This table holds maximum atomic spin moment and gap between filled and empty levels for 9 point defects in crystals that contain oxygen. The calculations used r2SCAN+rVV10 as implemented in the unnamed plane-wave code. The relaxed structures come from PBE.

```
crystal     crystal structure                                      defect  max. spin moment of an atom (μB)  gap between filled and empty levels (eV)
HfGeO4                 I4_1/a                  Al-doped, cell of 24 atoms                               0.1                                     0.000
ScTaO4                   C2/c                Sc vacancy, cell of 23 atoms                               0.6                                     0.000
MgZn3Cd2O6                 C2  Zn vacancy (site 1 of 2), cell of 35 atoms                               0.3                                     0.000
CaCrO4               I4_1/amd                 O vacancy, cell of 35 atoms                               1.3                                     0.028
Na2CO3                   C2/m                   B-doped, cell of 48 atoms                               0.2                                     0.204
NaLiTaNbO6                 R3                Nb vacancy, cell of 39 atoms                               0.6                                     0.444
AlFe2BiO6                  R3                Al vacancy, cell of 39 atoms                               3.8                                     0.457
SiGeO4                 P2_1/c                  Cr-doped, cell of 48 atoms                               1.7                                     0.575
MgZn2O3                Cmc2_1                  Ni-doped, cell of 24 atoms                               1.6                                     0.893
```

Where the maximum atomic spin moment is larger, the gap between filled and empty levels is usually larger too. The Sc vacancy in ScTaO4 and B-doped Na2CO3 break the trend. With 0.6 μB, the maximum atomic spin moment of the Sc vacancy in ScTaO4 is larger than the 0.2 μB of B-doped Na2CO3. The gap between filled and empty levels of the Sc vacancy in ScTaO4 is smaller, though: 0.000 eV against 0.204 eV. The Al vacancy in AlFe2BiO6 and Ni-doped MgZn2O3 break the trend too. The maximum atomic spin moment is 3.8 μB for the Al vacancy in AlFe2BiO6 and 1.6 μB for Ni-doped MgZn2O3, so it is larger for the Al vacancy in AlFe2BiO6. The gap between filled and empty levels is 0.457 eV for the Al vacancy in AlFe2BiO6 and 0.893 eV for Ni-doped MgZn2O3, so the Al vacancy in AlFe2BiO6's gap between filled and empty levels is smaller.